I ran PBE+D3(BJ) calculations in VASP for 9 point defects in crystals that contain germanium and collected their maximum atomic spin moment and maximum gap near the Fermi level in the table below. All structures used here had already been relaxed with PBEsol.

| crystal | crystal structure | defect | max. spin moment of an atom (μB) | max. gap near the Fermi level (eV) |
|---|---|---|---|---|
| GeSe2 | Fdd2 | Sb-doped, cell of 36 atoms | 0.18 | 0.513 |
| GeSnC2 | – | Ge vacancy, sheet, cell of 31 atoms | 0.52 | 0.680 |
| Si3GeO8 | C2 | B-doped, cell of 24 atoms | 0.25 | 4.560 |
| Mg2GeSnO6 | R3 | Sn vacancy, cell of 39 atoms | 0.51 | 2.522 |
| Si3Ge3N8 | Pm | Si vacancy (site 1 of 3), cell of 27 atoms | 0.63 | 2.353 |
| Si2GeN4 | P2_1/m | Si vacancy (site 2 of 2), cell of 41 atoms | 0.72 | 2.909 |
| GeSn3O8 | C2/m | Sn vacancy (site 2 of 2), cell of 35 atoms | 0.47 | 1.201 |
| SiGeO4 | Cmmm | N-doped, cell of 24 atoms | 0.53 | 2.226 |
| Mg2SiGeO6 | R3 | Mg vacancy (site 1 of 2), cell of 39 atoms | 0.25 | 4.433 |

Maximum gap near the Fermi level and maximum atomic spin moment do not appear to be related in any obvious way here. Crystals that contain silicon (5 of them) average 3.296 eV in maximum gap near the Fermi level, while the remaining ones average 1.229 eV. Of all entries, B-doped Si3GeO8 shows the largest maximum gap near the Fermi level (4.560 eV), while Sb-doped GeSe2 shows the smallest maximum gap near the Fermi level (0.513 eV).